**Table of formation energy and density for crystals of space group R3m**

The table lists the calculated formation energy and density of 9 crystals of space group R3m, obtained with PBE in GPAW 26.7.0.

```
crystal   formation energy (eV/atom)  density (g/cm³)
BiSb7                           0.01              6.8
ScAlP2                         −0.76              2.4
ScAlAs2                        −0.63              3.5
ScAlN2                         −1.36              3.3
Sn4Se3S5                       −0.37              4.7
SnPb3                           0.19              7.4
GaBSb2                          0.28              5.6
Cd2BiCl                        −0.27              5.3
Sn3C                            0.53              6.4
```

Formation energy and density tend to rise together, a higher formation energy mostly going with a higher density. GaBSb2 departs from this: its formation energy is higher than that of BiSb7 (0.28 eV/atom against 0.01 eV/atom), yet its density is lower (5.6 g/cm³ against 6.8 g/cm³). The tendency likewise fails for Sn3C and SnPb3, since Sn3C combines the higher formation energy, 0.53 eV/atom against 0.19 eV/atom, with a lower density, 6.4 g/cm³ against 7.4 g/cm³. Measured volumes are usually slightly smaller than those from PBE, so its densities are slightly too low.